Results for crystals that contain tantalum: formation energy, effective hole mass and density

The table lists the formation energy, effective hole mass and density of 18 crystals that contain tantalum. All values were calculated with PBEsol in VASP 6.6.1.

| crystal | formation energy (eV/atom) | hole mass (mₑ) | density (g/cm³) |
|---|---|---|---|
| Ta8Ag2O21 (C2/m) | -2.635 | 2.7 | 9.5 |
| Ta2Pb3O8 (C2) | -2.060 | 1.3 | 9.5 |
| Lu2ScTaO7 (Ama2) | -3.433 | 1.7 | 8.5 |
| Ta2O5 (Pmm2) | -2.874 | 1.8 | 8.5 |
| LiTa2AgO6 (R-3) | -2.400 | 1.5 | 8.4 |
| TaAsO4 (Cmmm) | -2.045 | 2.1 | 7.4 |
| LiTa3O8 (Pmmn) | -2.786 | 2.3 | 7.0 |
| TaNbB2O8 (I-4m2) | -2.774 | 1.8 | 6.6 |
| TaSbO5 (Pmc2_1) | -2.100 | 2.0 | 6.6 |
| TaNbCr2O8 (Imm2) | -2.503 | 1.7 | 6.5 |
| MgTaNbO6 (P4_2nm) | -2.890 | 2.0 | 6.4 |
| Li2TaCo3O8 (R-3m) | -1.811 | 2.7 | 6.2 |
| TaNbAl2O8 (Immm) | -2.935 | 1.6 | 6.1 |
| TaNbO5 (Pmn2_1) | -2.830 | 2.3 | 6.1 |
| Li2TaVO6 (R3) | -2.563 | 1.8 | 5.7 |
| Ta3SbO10 (P4mm) | -2.348 | 1.5 | 5.2 |
| NaLiTaNbO6 (C2) | -2.646 | 1.9 | 5.1 |
| Na2TaNbS6 (R3) | -0.919 | 0.8 | 4.1 |

For these crystals, the density and the effective hole mass appear unrelated.